### Computed change in volume per atom, distance to the site's neighbours and density of states near the Fermi level for point defects in crystals that contain silicon

We computed the change in volume per atom, distance to the site's neighbours and density of states near the Fermi level of 15 point defects in crystals that contain silicon at the r2SCAN level in VASP, and the table gathers the values.

| crystal | crystal structure | defect | change in volume (%) | mean distance to neighbours (Å) | DOS within 0.4 eV of the Fermi level (states/eV per atom) |
|---|---|---|---|---|---|
| SiC | Cm | Al-doped, cell of 30 atoms | 1.4 | 1.975 | 0.055 |
| Si2GeSn | P3m1 | 5.56% In | 1.2 | 2.669 | 0.102 |
| WMoSi3Ge | P4mm | Sn-doped, cell of 24 atoms | 2.9 | 2.746 | 0.136 |
| CaSi2 | R-3m | Sr-doped, cell of 24 atoms | 1.4 | 3.135 | 0.145 |
| Si5GeC4 | Cm | 25% N | -1.2 | 1.922 | 0.157 |
| NiPdSi | P-62m | 16.7% Ge | 1.2 | 2.531 | 0.263 |
| Ni3PdSi4 | Pm | 25% In | 9.1 | 2.659 | 0.277 |
| MoSiC2 | P3m1 | 25% Nb | 1.4 | 2.111 | 0.287 |
| SrSi2 | I4_1/amd | Ba-doped, cell of 30 atoms | 1.3 | 3.356 | 0.290 |
| Ni8Si7Ge | Cm | 12.5% Ag | 5.1 | 2.604 | 0.314 |
| NbSiC2 | P3m1 | Sb-doped, cell of 32 atoms | 0.9 | 2.130 | 0.329 |
| CaSiGe | R3m | 25% Sb | 3.1 | 2.655 | 0.329 |
| TiTaMo2Si8 | C222 | 6.25% Ga | 0.6 | 2.682 | 0.337 |
| TiSiGe | P2 | 25% Sc | 4.0 | 2.942 | 0.406 |
| Nb4CoSi | P4/mcc | As-doped, cell of 24 atoms | 0.6 | 2.687 | 0.807 |

The change in volume per atom ranges from -1.2 % for Si5GeC4 with 25% N to 9.1 % for Ni3PdSi4 with 25% In. Comparing the change in volume per atom with the distance to the site's neighbours, no clear trend emerges across these crystals.